### Maximum atomic spin moment and density of states near the Fermi level of selected point defects in crystals that contain phosphorus

For 9 point defects in crystals that contain phosphorus I calculated maximum atomic spin moment and density of states near the Fermi level with PBE. The runs were done in GPAW, and the results are in the table.

```
crystal     crystal structure                                                           defect  max. spin moment of an atom (μB)  DOS within 0.4 eV of the Fermi level (states/eV per atom)
MnPTe3                      –                                Be-doped, sheet, cell of 30 atoms                              3.57                                                      0.533
Li4Fe3MoP4               Amm2  Li vacancy (next to 3 Fe, 4 Li, 1 Mo and 5 P), cell of 23 atoms                              1.48                                                      0.535
NaMnP                  P4/nmm                                                          12.5% S                              1.45                                                      0.586
KMnP                   P4/nmm                  25% Rb, −1.5% biaxial strain in the (001) plane                              1.66                                                      0.694
TiMnP2                  P-3m1                                                         5.56% Se                              2.37                                                      0.721
CaCo2P2                I4/mmm                               Co-on-P antisite, cell of 25 atoms                              0.82                                                      0.746
FeNiP                   P-62m       Ni-on-P antisite (next to 6 Fe and 3 Ni), cell of 27 atoms                              2.18                                                      0.766
Mn2P                    P-62m                                                         11.1% Se                              2.71                                                      0.870
Fe2P                   P4/nmm                                                         6.25% Mn                              2.32                                                      0.955
```

Knowing the density of states near the Fermi level of a crystal here tells you little about its maximum atomic spin moment. The density of states near the Fermi level of Be-doped MnPTe3 (0.533 states/eV per atom) is close to that of the Li vacancy in Li4Fe3MoP4 (0.535 states/eV per atom). Their maximum atomic spin moment values, 3.57 μB and 1.48 μB, are not. Of all entries, Be-doped MnPTe3 has the largest maximum atomic spin moment, at 3.57 μB. The Co-on-P antisite in CaCo2P2 has the smallest, at 0.82 μB.